# Change in volume per atom and distance to the site's neighbours of point defects in crystals that contain carbon

Here we look at 9 point defects in crystals that contain carbon. Their change in volume per atom and distance to the site's neighbours were calculated with r2SCAN+D3(BJ) in the unnamed code and are given in the table.

```
crystal,crystal structure,defect,change in volume (%),mean distance to neighbours (Å)
AgBC4N4,P-43m,"P-doped, cell of 40 atoms",-2.5,1.537
C,P6_3/mmc,"Ga-doped, cell of 72 atoms",2.6,1.794
Si7GeC8,R3m,4.17% N,-0.4,1.935
Si2SnC3,Cm,"Ga-doped, cell of 24 atoms",1.3,2.042
CuCSN,R3m,25% Cd,10.6,2.248
Sc2C,CdI2 type,"O-doped, cell of 27 atoms",-2.0,2.274
HfSiC2,P3m1,"P-doped, cell of 36 atoms",2.9,2.408
Y2CS,R-3m,"N-doped, cell of 28 atoms",-1.2,2.513
Ti2GaC,P6_3/mmc,"Sn-doped, cell of 32 atoms",1.1,2.960
```

Of the crystals in the table, CuCSN with 25% Cd has the largest change in volume per atom, at 10.6 %, and P-doped AgBC4N4 has the smallest change in volume per atom, at −2.5 %. In this table the change in volume per atom and the distance to the site's neighbours are not related in any clear way.